For 14 crystals of space group Pm-3m, the density and volume per atom listed here were calculated with r2SCAN, using the unnamed plane-wave code.

| crystal | density (g/cm³) | volume per atom (Å³) |
|---|---|---|
| Y4BiSb3 | 6.37 | 30.3 |
| Zn4TeSe3 | 6.48 | 20.0 |
| MgSc3O | 3.24 | 18.0 |
| Zr3NbC4 | 6.86 | 12.6 |
| Ga3InP4 | 5.20 | 17.9 |
| Sn | 6.90 | 28.6 |
| Ga4PN3 | 6.39 | 11.4 |
| La3SnO | 7.07 | 25.9 |
| Cd3PbS4 | 6.38 | 21.9 |
| ScHf3N4 | 11.50 | 11.5 |
| Hf3NbC4 | 11.57 | 12.1 |
| ZrTi3N4 | 5.89 | 10.2 |
| Ti3NbC4 | 5.66 | 10.4 |
| ThB6 | 7.11 | 9.9 |

Within this set, knowing the volume per atom gives no clear indication of the density. The density of a crystal is the mean atomic mass over the volume per atom, and for masses in u and volumes in Å³ a factor of 1.6605 converts the result to g/cm³. With 11.57 g/cm³, Hf3NbC4 has the highest density in the table, and MgSc3O has the lowest, at 3.24 g/cm³.